**Mean nearest-neighbour distance, density and minimum direct gap of crystals that contain cerium**

The following 12 crystals that contain cerium are listed with their mean nearest-neighbour distance, density and minimum direct gap, as calculated in VASP with PBEsol.

| crystal | mean nearest-neighbour distance (Å) | density (g/cm³) | minimum direct gap (eV) |
|---|---|---|---|
| CeRu4Sb12 (Im-3) | 2.6465 | 8.42 | 0.2 |
| CeSeO (half-Heusler) | 2.6972 | 6.46 | 1.1 |
| Ce2TiO6 (P-3m1) | 2.1578 | 6.64 | 1.1 |
| Ce2HfO6 (P-3m1) | 2.2292 | 8.36 | 1.7 |
| BaNaCeAsO6 (F-43m) | 2.0984 | 5.83 | 1.7 |
| CeHfO4 (C2/c) | 2.0753 | 8.49 | 1.9 |
| SrCe2PbO6 (R3) | 2.2869 | 6.92 | 1.9 |
| Ce3ZrO8 (C2/m) | 2.2539 | 7.06 | 2.0 |
| SrCeO3 (P3m1) | 2.2816 | 6.09 | 2.0 |
| Ce2HfO6 (I4/mmm) | 2.2631 | 8.38 | 2.1 |
| CeZr3O8 (Amm2) | 2.1218 | 6.48 | 2.1 |
| Ba2CeZrO6 (P4/mmm) | 2.2953 | 6.26 | 2.4 |

For these crystals, density and minimum direct gap are not related in any evident way. Similar density, different minimum direct gap: CeSeO (6.46 g/cm³, 1.1 eV) and CeZr3O8 (6.48 g/cm³, 2.1 eV).